## Computed shear modulus, Debye temperature and longitudinal speed of sound of crystals of three elements

Here you will find calculated values of the shear modulus, Debye temperature and longitudinal speed of sound for 18 crystals of three elements. The calculations were done with PET-OMat-S in UPET. Unlike the other columns, the mean atomic mass was not calculated but taken from the formula of each crystal.

| crystal | structure | mean atomic mass (u) | shear modulus (GPa) | elastic Debye temperature (K) | longitudinal speed of sound (km/s) |
|---|---|---|---|---|---|
| Rb2Pt3Se4 | Fmmm | 119.1 | 5.32 | 96.7 | 2.0 |
| Mg2HgTe3 | Imm2 | 105.3 | 11.22 | 153.6 | 3.2 |
| Zr2NiAg | P4/mmm | 87.3 | 22.15 | 213.9 | 4.2 |
| Zn4TeSe3 | P-43m | 78.3 | 25.77 | 253.5 | 4.1 |
| Mg3ZnSi2 | Pn-3m | 32.4 | 38.18 | 459.2 | 6.4 |
| Co2PdSi6 | P-3m1 | 43.6 | 45.90 | 413.5 | 6.2 |
| Mg2SnO4 | Imma | 33.0 | 67.68 | 557.1 | 6.9 |
| TaCrP2 | Imm2 | 73.7 | 75.44 | 406.8 | 5.5 |
| TiSnO4 | P-42_1m | 38.4 | 86.76 | 583.8 | 7.4 |
| GaIrRe6 | P4/nmm | 172.4 | 92.91 | 299.5 | 4.6 |
| TiNb2N3 | P2/m | 45.9 | 95.51 | 554.4 | 7.4 |
| Cr2AsP | Pmn2_1 | 52.5 | 97.21 | 531.9 | 6.0 |
| NbCo4W | P-6m2 | 85.4 | 98.56 | 421.6 | 5.5 |
| TiMoN | P3m1 | 52.6 | 102.98 | 548.6 | 7.1 |
| VSi5C6 | P3m1 | 22.0 | 132.94 | 935.0 | 10.6 |
| W3MoN4 | Pmn2_1 | 87.9 | 135.08 | 473.8 | 6.2 |
| HfTi2C3 | P-3m1 | 51.7 | 162.07 | 675.5 | 7.7 |
| Hf3C2N | Immm | 95.6 | 178.61 | 529.9 | 6.1 |

There is a tendency, with some exceptions, for the longitudinal speed of sound to be higher in crystals where the Debye temperature is higher. Cr2AsP and Mg3ZnSi2 go against this tendency. The Debye temperature of Cr2AsP (531.9 K) is higher than that of Mg3ZnSi2 (459.2 K), yet its longitudinal speed of sound (6.0 km/s) is lower than the longitudinal speed of sound of Mg3ZnSi2 (6.4 km/s). The 3 crystals that contain carbon have a mean longitudinal speed of sound of 8.1 km/s, and the others one of 5.5 km/s.